The table below holds the Young's modulus and lattice parameter b of 17 crystals of space group P2/m that contain molybdenum. All values were calculated with PBEsol in the unnamed code.

| crystal | Young's modulus (GPa) | b (Å) |
|---|---|---|
| LaVMo2 | 70.99 | 3.832 |
| ZrVMo2 | 140.46 | 4.316 |
| ScVMo2 | 141.17 | 4.286 |
| HfVMo2 | 156.12 | 4.308 |
| TiNbMo2 | 157.46 | 4.380 |
| TiTaMo2 | 171.40 | 4.363 |
| HfNi2MoSi8 | 192.15 | 3.661 |
| TaMoAs4 | 230.17 | 3.319 |
| TiMo3 | 238.72 | 4.391 |
| HfW2MoO8 | 285.58 | 2.853 |
| TaWMo2 | 321.01 | 4.455 |
| WMo3 | 350.99 | 4.434 |
| ReW6Mo | 395.68 | 4.444 |
| W3MoSi8 | 461.87 | 4.525 |
| ZrHfMo2N4 | 499.22 | 2.959 |
| ZrNbMo2N4 | 534.26 | 2.898 |
| WMo3N4 | 620.69 | 2.832 |

In the table, the highest Young's modulus belongs to WMo3N4 (620.69 GPa) and the lowest Young's modulus to LaVMo2 (70.99 GPa). No clear relation between Young's modulus and lattice parameter b emerges from the table. Averaged over the 3 crystals that contain nitrogen, the Young's modulus is 551.39 GPa, against 236.70 GPa for the rest.